We used the unnamed code with r2SCAN+SOC to calculate the formation energy and volume per atom of 10 crystals that contain hafnium. The table shows the values.

\begin{tabular}{lrr}
\hline
crystal & formation energy (eV/atom) & volume per atom (Å³) \\
\hline
Hf2Pb2P3Cl3 (P-6m2) & -0.7044 & 23.1 \\
HfZnCu2Se4 (I-4) & -0.7459 & 22.9 \\
Hf6Ta (I4/mmm) & 0.1319 & 21.8 \\
Hf2Ag (I4/mmm) & -0.1065 & 20.4 \\
HfZn3AlGa2 (C2/m) & -0.1835 & 17.7 \\
Hf2GaC (P6\_3/mmc) & -0.8758 & 16.1 \\
HfC (rock salt) & -1.1425 & 12.5 \\
ZrHfNbN3 (P3m1) & -1.6467 & 11.4 \\
Hf3Ta5N8 (Amm2) & -1.4353 & 10.9 \\
HfTiN2 (R-3m) & -1.8918 & 10.6 \\
\hline
\end{tabular}

At 23.1 Å³, the volume per atom of Hf2Pb2P3Cl3 is the largest in the set. The volume per atom of HfTiN2 is the smallest, at 10.6 Å³. Where the formation energy is higher, the volume per atom is usually larger too.

The tendency does not hold for Hf6Ta and Hf2Pb2P3Cl3. Although the formation energy of Hf6Ta is higher (0.1319 eV/atom against −0.7044 eV/atom), its volume per atom is smaller (21.8 Å³ against 23.1 Å³). Crystals that contain nitrogen (3 of them) have a mean volume per atom of 11.0 Å³, compared with 19.2 Å³ for the others.